For this exercise, 10 crystals of four elements were calculated with r2SCAN+rVV10 in VASP, and the table gives their density of states near the Fermi level and net spin moment per atom. The structures were not relaxed with the same method: that step was done earlier with PBE.

```
crystal      structure  DOS within 0.2 eV of the Fermi level (states/eV per atom)  net moment per atom (μB)
Li4FeCuO4         P2/m                                                       0.32                       0.3
Mn2Bi2Se2O3     I4/mmm                                                       0.09                       1.1
Mn2Al2GaPb        P4mm                                                       0.53                       1.0
Li2FeOsN6          R-3                                                       0.69                       0.0
Mn2FeSnO6           R3                                                       0.65                       1.3
ZrHfVO6           P3m1                                                       0.31                       0.1
Mn2CoSnO6           R3                                                       0.41                       1.1
Sc2MnS4Cl2      I4/mmm                                                       0.57                       0.3
ZrHfCrN3          P3m1                                                       0.29                       0.4
SrFeCO2         P4/mmm                                                       0.23                       0.4
```

For this set, the density of states near the Fermi level and the net spin moment per atom appear to be unrelated. Of the crystals in the table, Li2FeOsN6 has the highest density of states near the Fermi level, 0.69 states/eV per atom, and Mn2Bi2Se2O3 the lowest, 0.09 states/eV per atom.